## Crystals of space group P4/mmm that contain tungsten: bulk modulus, mean nearest-neighbour distance and elastic constant C44

Below are 7 crystals of space group P4/mmm that contain tungsten with their bulk modulus, mean nearest-neighbour distance and elastic constant C44. All values come from PET-OMat-S calculations run in UPET 0.3.1.

```
crystal  bulk modulus (GPa)  mean nearest-neighbour distance (Å)  C44 (GPa)
TiRu2W                249.5                                 2.65      121.0
TaWCN                 325.8                                 2.18       89.1
WSO6                  153.7                                 1.78       84.2
TiCo2W                212.4                                 2.59       78.6
WTeO6                 182.0                                 1.92       76.5
WSeO6                 146.2                                 1.87       75.0
TcWO6                 210.8                                 1.89       72.4
```

At the two ends of the mean nearest-neighbour distance range are TiRu2W, with 2.65 Å, and WSO6, with 1.78 Å. The bulk modulus mostly follows the mean nearest-neighbour distance. A crystal whose mean nearest-neighbour distance is larger usually also has a higher bulk modulus.

TiRu2W goes against this tendency. Its mean nearest-neighbour distance is larger than that of TaWCN (2.65 Å against 2.18 Å), yet its bulk modulus is lower (249.5 GPa against 325.8 GPa). The mean nearest-neighbour distance increases step by step down the group: WSO6 1.78 Å, WSeO6 1.87 Å, WTeO6 1.92 Å.